## Table of formation energy and volume per atom for crystals that contain niobium

For 13 crystals that contain niobium, formation energy and volume per atom were calculated with SevenNet-0 using SevenNet and are tabulated below. Mean atomic masses follow from the formulas, not from the calculations.

| crystal | formation energy (eV/atom) | volume per atom (Å³) | mean atomic mass (u) |
|---|---|---|---|
| Ta8Nb2Ge5 (C2/m) | -0.14 | 18.0 | 133.1 |
| NbPd3 (I4/mmm) | -0.43 | 15.8 | 103.0 |
| Nb6CoRh (Pm-3) | -0.13 | 17.0 | 89.9 |
| TaNbAl2Se8 (C2/m) | -0.64 | 22.2 | 80.0 |
| TaNbSi4 (Pmma) | -0.48 | 15.1 | 64.4 |
| NbVAsP (Imm2) | -0.65 | 16.2 | 62.4 |
| TiNbFe4 (F-43m) | -0.28 | 13.0 | 60.7 |
| La3NbO7 (Cmmm) | -3.30 | 15.7 | 56.5 |
| Nb4C3N (Pm-3m) | -0.65 | 11.3 | 52.7 |
| La2YNbO7 (Ama2) | -3.32 | 14.6 | 52.0 |
| Ba2ScNbO6 (Fm-3m) | -3.12 | 14.5 | 50.9 |
| K3TaNb2O9 (P4/mmm) | -2.55 | 13.3 | 41.9 |
| SrLi2Nb2O7 (I4/mmm) | -2.64 | 12.4 | 33.3 |

In most cases a crystal with a higher mean atomic mass also has a larger volume per atom. TiNbFe4 is an exception: its mean atomic mass is higher than that of La2YNbO7 (60.7 u against 52.0 u), yet its volume per atom is smaller (13.0 Å³ against 14.6 Å³). Likewise, Nb4C3N has a higher mean atomic mass than K3TaNb2O9 (52.7 u against 41.9 u), and its volume per atom (11.3 Å³) is nonetheless smaller than that of K3TaNb2O9 (13.3 Å³). The 4 crystals that contain tantalum have a mean volume per atom of 17.1 Å³, the others one of 14.5 Å³.